**Computed minimum optical phonon frequency, maximum zone-centre phonon frequency without LO shift and basal-plane product of resistivity and mean free path of crystals of two elements**

Using VASP with r2SCAN, we computed the minimum optical phonon frequency, maximum zone-centre phonon frequency without LO shift and basal-plane product of resistivity and mean free path of 6 crystals of two elements. The results are listed in the table.

| crystal | structure | min. optical phonon at Γ (cm⁻¹) | max. phonon at Γ, no LO shift (cm⁻¹) | basal-plane product of resistivity and mean free path (×10⁻¹⁶ Ω m²) |
|---|---|---|---|---|
| TaB2 | P6/mmm | 407 | 811.6 | 5.83 |
| In2Co | P4/mmm | 80 | 230.6 | 8.99 |
| In2Rh | P4/mmm | 84 | 209.7 | 9.23 |
| WP | WC type | 395 | 404.5 | 12.28 |
| ReB2 | P6_3/mmc | 153 | 800.4 | 17.82 |
| TiGe | P6_3/mmc | 116 | 325.5 | 78.43 |

Sorting the crystals by maximum zone-centre phonon frequency without LO shift did not bring them into any recognisable order of basal-plane product of resistivity and mean free path.